### Tabulated density and volume per atom for crystals that contain nitrogen

Here we turn to 12 crystals that contain nitrogen. Their density and volume per atom, as listed in the table, come from calculations with PBEsol performed in VASP. Only the mean atomic mass is independent of the calculations. It is obtained from the formula of each crystal.

| crystal | structure | mean atomic mass (u) | density (g/cm³) | volume per atom (Å³) |
|---|---|---|---|---|
| NaAlBrN | R3m | 36.0 | 2.5 | 23.445 |
| Al2Ga2AsPN2 | P1 | 40.9 | 4.3 | 15.754 |
| CaGeBN | P4/nmm | 34.4 | 4.1 | 13.813 |
| LiScNCl | R3m | 25.3 | 3.0 | 13.801 |
| ZrTiN | P4/nmm | 51.0 | 6.2 | 13.579 |
| Ge3Sn3N8 | R3 | 49.0 | 6.2 | 13.159 |
| Zr4Nb2C3N3 | Pm | 52.4 | 7.4 | 11.718 |
| Hf3Nb3CN5 | P4mm | 74.7 | 11.2 | 11.035 |
| TiNb6N7 | R-3m | 50.2 | 8.1 | 10.326 |
| HfTiMoN3 | P3m1 | 60.7 | 9.9 | 10.175 |
| CrW3Mo2N6 | R3 | 73.3 | 12.7 | 9.608 |
| Ti3Nb2V2N7 | R3m | 37.8 | 6.7 | 9.407 |

The table shows a general tendency for the volume per atom to decrease with increasing density, even if individual crystals depart from it. Counter to this trend, the density of Hf3Nb3CN5 (11.2 g/cm³) is higher than that of Ti3Nb2V2N7 (6.7 g/cm³), and yet the volume per atom of Hf3Nb3CN5 (11.035 Å³) is larger than that of Ti3Nb2V2N7 (9.407 Å³). A larger volume per atom would by itself make Hf3Nb3CN5 less dense than Ti3Nb2V2N7. The mean atomic mass, however, is 74.7 u for Hf3Nb3CN5 and only 37.8 u for Ti3Nb2V2N7, and because density is mass over volume per atom, the heavier atoms give Hf3Nb3CN5 the higher density. Another departure concerns Al2Ga2AsPN2, whose density of 4.3 g/cm³ is higher than the 3.0 g/cm³ of LiScNCl. Even so, the volume per atom of Al2Ga2AsPN2 (15.754 Å³) is larger than that of LiScNCl (13.801 Å³). Of the two, Al2Ga2AsPN2 has both the larger volume per atom and the higher density. The mean atomic mass resolves this: 40.9 u for Al2Ga2AsPN2, 25.3 u for LiScNCl. With density defined as mass over volume per atom, the heavier atoms of Al2Ga2AsPN2 account for the difference. The 4 crystals that contain niobium have a mean volume per atom of 10.622 Å³, compared with 14.167 Å³ for the rest.